The mean nearest-neighbour distance and formation energy in this table belong to 14 crystals of space group P6_3/mmc that contain boron and result from calculations with PBEsol in VASP. The formula alone fixes the mean atomic mass, so this column does not come from the calculations.

| crystal | mean nearest-neighbour distance (Å) | mean atomic mass (u) | formation energy (eV/atom) |
|---|---|---|---|
| Zr2InB | 2.5672 | 77.02 | -0.4620 |
| AgPbB | 2.5604 | 108.63 | 1.1110 |
| Zr2RuB | 2.4745 | 73.58 | -0.2302 |
| InGeB | 2.4326 | 66.09 | 0.4190 |
| Ti2SnB | 2.3853 | 56.31 | -0.5635 |
| Nb2BAs | 2.3672 | 67.89 | -0.7581 |
| Nb2BS | 2.3297 | 57.17 | -0.9822 |
| AgGeB | 2.3192 | 63.77 | 0.5425 |
| Ir5B4 | 2.1368 | 111.59 | -0.1901 |
| CdB | 2.1356 | 61.61 | 0.5599 |
| Rh5B4 | 2.1191 | 61.98 | -0.3966 |
| NaBC | 1.9593 | 15.27 | -0.0321 |
| WB2 | 1.9332 | 68.49 | -0.3764 |
| LiB | 1.9273 | 8.88 | -0.1264 |

Of all entries, AgPbB shows the highest formation energy (1.1110 eV/atom) and Nb2BS the lowest (-0.9822 eV/atom). This set of crystals shows no clear link between formation energy and mean nearest-neighbour distance.